We ran PBE+D3(BJ) calculations in CP2K 2026.2 for 6 crystals of space group Cc. The table shows the resulting volume per atom and lattice parameter c.

| crystal | volume per atom (Å³) | c (Å) |
|---|---|---|
| SrSeS | 26.9 | 8.58 |
| Cd2SeS | 27.3 | 8.15 |
| Cd3Se2S | 27.6 | 7.40 |
| In2S3 | 25.2 | 7.39 |
| Cu2GeSe3 | 21.7 | 6.86 |
| AlAgSeS | 22.4 | 6.65 |

The volume per atom is largest for Cd3Se2S (27.6 Å³) and smallest for Cu2GeSe3 (21.7 Å³). Compare the volume per atom and lattice parameter c columns. Mostly, where the volume per atom is larger, the lattice parameter c is larger too. Compare Cd3Se2S (volume per atom 27.6 Å³, lattice parameter c 7.40 Å) with SrSeS (volume per atom 26.9 Å³, lattice parameter c 8.58 Å). Cd3Se2S has the larger volume per atom, yet the smaller lattice parameter c.